## Maximum zone-centre phonon frequency without LO shift and elastic constant C33 of crystals of space group I-4m2 that contain nitrogen

The table below lists the maximum zone-centre phonon frequency without LO shift and elastic constant C33 of 13 crystals of space group I-4m2 that contain nitrogen, and every value in it was calculated with PET-OMat-S in UPET 0.3.1.

| crystal | max. phonon at Γ, no LO shift (cm⁻¹) | C33 (GPa) |
|---|---|---|
| Al5In2N7 | 766 | 228 |
| ScAl2N3 | 728 | 235 |
| Ti2V2CN | 714 | 193 |
| AlGa2In2N5 | 678 | 216 |
| CaMgTa2N4 | 677 | 421 |
| Nb4CN2 | 605 | 470 |
| Hf4CN2 | 583 | 431 |
| Al2InAsN2 | 529 | 163 |
| Al2InP2N | 472 | 110 |
| Al3Ga2As4N | 464 | 103 |
| Mg2BiSbN4 | 436 | 201 |
| Al2InAs2N | 434 | 94 |
| Al2InSb2N | 368 | 71 |

- As a rule of thumb for this table, a higher maximum zone-centre phonon frequency without LO shift mostly comes with a higher elastic constant C33, even if not every pair of crystals follows it.
- The comparison of Al5In2N7 with Nb4CN2 goes against the trend. Although Al5In2N7 has the higher maximum zone-centre phonon frequency without LO shift of the two, 766 cm⁻¹ rather than 605 cm⁻¹, its elastic constant C33 is lower: 228 GPa against 470 GPa.
- It can also help to split the table into groups. The 3 crystals that contain arsenic have a mean maximum zone-centre phonon frequency without LO shift of 476 cm⁻¹, while the rest have a mean of 603 cm⁻¹.